# Results for films with (111) faces: maximum atomic spin moment and density of states near the Fermi level

The table lists the maximum atomic spin moment and density of states near the Fermi level of 8 films with (111) faces, calculated with PW91 in FLEUR. The crystal structures had been relaxed beforehand with PBEsol.

| crystal | crystal structure | film | max. spin moment of an atom (μB) | DOS within 0.2 eV of the Fermi level (states/eV per atom) |
|---|---|---|---|---|
| Ni2Cu3(111) | – | 10 Å, Ni at the surface | 0.3 | 1.0 |
| Ni2Rh3(111) | – | 11 Å, Ni at the surface | 0.6 | 1.8 |
| CoCu3(111) | Cu3Au type | 8.2 Å | 1.6 | 1.0 |
| CoAu(111) | – | 8 Å, Au at the surface | 1.7 | 0.4 |
| Co(111) | – | 8 Å, Co at the surface | 1.7 | 0.8 |
| CoPd(111) | – | 8 Å, Pd at the surface | 1.8 | 0.9 |
| FeCo(111) | – | 8 Å, Fe at the surface | 2.4 | 1.2 |
| FeNi3(111) | Cu3Au type | 4.0 Å | 2.8 | 1.1 |

Density of states near the Fermi level and maximum atomic spin moment show no consistent trend with respect to each other here. The maximum atomic spin moment ranges from 0.3 μB for Ni2Cu3(111) to 2.8 μB for FeNi3(111).